## Crystals that contain fluorine, computed formation energy, maximum atomic spin moment and volume per atom

The table holds calculated formation energy, maximum atomic spin moment and volume per atom of 11 crystals that contain fluorine. Method: PBE+U. Program: VASP.

\begin{tabular}{lrrr}
\hline
crystal & formation energy (eV/atom) & max. spin moment of an atom (μB) & volume per atom (Å³) \\
\hline
LiMnSn2F11 (C2/m) & -2.89 & 4.67 & 14.2 \\
SrFePdF6 (P-31c) & -2.69 & 4.42 & 16.2 \\
NaMn3O2F6 (P2\_1/c) & -2.61 & 4.04 & 12.4 \\
Cs2RbCoF6 (P-1) & -2.77 & 3.27 & 20.3 \\
Na3Li2CoF8 (R-3m) & -2.80 & 3.25 & 12.8 \\
K3Co2F9 (P6\_3/mmc) & -2.63 & 3.23 & 15.4 \\
Sr2CrCuF9 (P2\_1) & -3.31 & 2.90 & 14.3 \\
CrSbO2F2 (C2/c) & -2.45 & 2.90 & 13.7 \\
LiV3O2F6 (P2\_1/c) & -3.06 & 1.95 & 11.4 \\
VSbO2F2 (C2/c) & -2.57 & 1.90 & 14.0 \\
Na5VF9 (Pmc2\_1) & -3.02 & 0.98 & 13.8 \\
\hline
\end{tabular}

The formation energy is highest for CrSbO2F2 (−2.45 eV/atom) and lowest for Sr2CrCuF9 (−3.31 eV/atom). Sorting by maximum atomic spin moment gives no clear order in the formation energy.